Calculated volume per atom and density of 14 crystals of space group P3m1 that contain arsenic (PBE, GPAW 26.7.0). The mean atomic mass column comes from the formula alone.

| crystal | volume per atom (Å³) | density (g/cm³) | mean atomic mass (u) |
|---|---|---|---|
| Ga3AsN2 | 15.561 | 5.55 | 52.0 |
| Ga2InSbAs2 | 27.865 | 5.22 | 87.6 |
| AlIn2As2N | 22.695 | 5.13 | 70.1 |
| Ga4SbAs3 | 25.450 | 5.10 | 78.2 |
| Ga2In2As3P | 25.914 | 5.00 | 78.1 |
| Ga4Sb2AsP | 26.213 | 4.98 | 78.5 |
| AlIn2As3 | 27.355 | 4.87 | 80.2 |
| AlGa5As6 | 23.908 | 4.78 | 68.8 |
| Al4B4Sb5As3 | 21.719 | 4.71 | 61.5 |
| AlFeAsN | 15.955 | 4.47 | 42.9 |
| Al3Ga2BAs6 | 22.172 | 4.25 | 56.7 |
| Al3AsN2 | 13.923 | 3.66 | 30.6 |
| Al3As2N | 18.887 | 3.59 | 40.8 |
| Al3AsPN | 18.032 | 3.08 | 33.5 |

On the whole, the mean atomic mass is higher where the volume per atom is larger. The trend does not hold for Al3As2N and Ga3AsN2. Al3As2N has the larger volume per atom, 18.887 Å³ against 15.561 Å³, but its mean atomic mass is lower, 40.8 u against 52.0 u. The mean volume per atom is 17.509 Å³ among the 6 crystals that contain nitrogen and 25.075 Å³ among the others.